## Crystals that contain cobalt: densities of states near the Fermi level

For 6 crystals that contain cobalt, we calculated the densities of states near the Fermi level with LDA, using GPAW 26.7.0 with local orbitals, and collect the results here. All crystal structures used here come from an earlier relaxation with PBEsol. Mean atomic mass is set by the formula alone and is not a calculated quantity.

\begin{tabular}{lrr}
\hline
crystal & mean atomic mass (u) & DOS within 0.2 eV of the Fermi level (states/eV per atom) \\
\hline
TaCoIrSi2 (Cmme) & 97.7 & 0.5 \\
MnCo (CsCl type) & 56.9 & 1.0 \\
HfCoIrSi2 (Cmme) & 97.2 & 0.5 \\
CoBiS3 (P4mm) & 72.8 & 0.8 \\
Co4N (Pm-3m) & 49.9 & 1.4 \\
TiCoIrSi2 (Cmme) & 71.0 & 0.6 \\
\hline
\end{tabular}

Taken as a group, the 3 crystals that contain silicon have a mean density of states near the Fermi level of 0.5 states/eV per atom, while the others have one of 1.1 states/eV per atom. Across the table, density of states near the Fermi level and mean atomic mass mostly move in opposite directions, a higher density of states near the Fermi level usually meaning a lower mean atomic mass. Despite a density of states near the Fermi level of 0.8 states/eV per atom, higher than the 0.6 states/eV per atom of TiCoIrSi2, CoBiS3 has a mean atomic mass of 72.8 u, which is higher than the 71.0 u of TiCoIrSi2.